## Substitution energy and distance to the site's neighbours of gallium-doped crystals that contain carbon

Listed here are 6 gallium-doped crystals that contain carbon with their substitution energy and distance to the site's neighbours, calculated with MACE-MPA-0+D3(BJ) in MACE.

<table>
<tr><th>crystal</th><th>crystal structure</th><th>defect</th><th>substitution energy (eV)</th><th>mean distance to neighbours (Å)</th></tr>
<tr><td>C</td><td>Ia-3</td><td>Ga-doped, cell of 32 atoms</td><td>4.42</td><td>1.8657</td></tr>
<tr><td>LiC</td><td>Immm</td><td>Ga-doped, cell of 32 atoms</td><td>2.99</td><td>1.8453</td></tr>
<tr><td>SiC</td><td>R3m</td><td>Ga-doped, −1% biaxial strain in the (111) plane, cell of 32 atoms</td><td>1.66</td><td>1.9943</td></tr>
<tr><td>Si3Sn2C5</td><td>R3m</td><td>Ga-doped, cell of 30 atoms</td><td>0.94</td><td>2.0758</td></tr>
<tr><td>ZrSiC2</td><td>R3m</td><td>Ga-doped, cell of 28 atoms</td><td>0.51</td><td>2.2076</td></tr>
<tr><td>SnC</td><td>zinc blende</td><td>Ga-doped, cell of 32 atoms</td><td>-0.14</td><td>2.0789</td></tr>
</table>

The substitution energy tends to fall as the distance to the site's neighbours rises. The tendency does not hold for Ga-doped C and Ga-doped LiC. Although the distance to the site's neighbours of Ga-doped C is larger (1.8657 Å against 1.8453 Å), its substitution energy is higher (4.42 eV against 2.99 eV). The largest distance to the site's neighbours in the table is that of Ga-doped ZrSiC2, 2.2076 Å. The smallest is that of Ga-doped LiC, 1.8453 Å. The 3 crystals that contain silicon have a mean distance to the site's neighbours of 2.0926 Å. The others have a mean of 1.9300 Å. The defects carry no charge. Their energies refer to atoms exchanged with the pure elements.